The table lists the volume per atom and maximum atomic spin moment of 9 crystals of space group Pmc2_1, calculated with PBEsol in VASP 6.6.1. The mean atomic mass is given by the composition and needs no calculation.

| crystal | volume per atom (Å³) | max. spin moment of an atom (μB) | mean atomic mass (u) |
|---|---|---|---|
| LiMnSnO4 | 11.2 | 3.6 | 34.94 |
| Mg3FeSi2O8 | 10.5 | 3.6 | 22.35 |
| FeGeSeS | 17.9 | 3.2 | 59.88 |
| Mg3CoSi2O8 | 10.3 | 2.6 | 22.57 |
| CdCoO2 | 13.6 | 2.5 | 50.84 |
| MnFeW2Si4 | 13.0 | 1.2 | 73.85 |
| Co4GeSn | 12.2 | 0.8 | 71.18 |
| Co4SiGe | 10.7 | 0.4 | 56.07 |
| NbIr2MoSi2 | 14.3 | 0.3 | 104.91 |

Averaged over the 4 crystals that contain oxygen, the maximum atomic spin moment is 3.1 μB. The remaining crystals average 1.2 μB. A larger maximum atomic spin moment mostly goes with a lower mean atomic mass in this table. Compared with CdCoO2, FeGeSeS goes against the tendency. Its maximum atomic spin moment is larger (3.2 μB against 2.5 μB), but its mean atomic mass is higher (59.88 u against 50.84 u).